Calculated density of states near the Fermi level and Fermi velocity of crystals that contain zinc

For 10 crystals that contain zinc, the density of states near the Fermi level and Fermi velocity were computed with r2SCAN using VASP, and the results are collected in the following table. Prior to these calculations, the structures had been relaxed using PBE. The column of mean atomic mass is given for reference and follows from the formula alone.

```
crystal,mean atomic mass (u),DOS within 0.2 eV of the Fermi level (states/eV per atom),mean Fermi velocity (×10⁵ m/s)
La2ZnAu (P4/mmm),135,0.782,3.79
YNbZnPt (Pm),111,0.798,2.74
ZnPbS2 (P4/mmm),84,0.169,7.37
ZnCdFeNi (Pmm2),73,0.521,4.20
ZnCoTeO (R3m),67,0.425,2.62
ZnGaCu2 (P4/mmm),66,0.236,12.07
ZnCu2 (I4/mmm),64,0.288,10.71
ZnNi (R-3m),62,0.733,4.34
MgZn (R-3m),45,0.365,11.99
ZnN2 (I4/mmm),31,0.511,5.95
```

The lowest Fermi velocity was calculated for ZnCoTeO, 2.62 ×10⁵ m/s, whereas ZnGaCu2 reaches the highest Fermi velocity in the set, 12.07 ×10⁵ m/s. The densities of states near the Fermi level roughly run against the Fermi velocities, with the lower densities of states near the Fermi level found mostly among the crystals of higher Fermi velocity. Compare ZnNi and ZnCoTeO: the Fermi velocity is higher for ZnNi (4.34 ×10⁵ m/s against 2.62 ×10⁵ m/s), whereas the density of states near the Fermi level of ZnNi is higher (0.733 states/eV per atom against 0.425 states/eV per atom). This does not follow the tendency.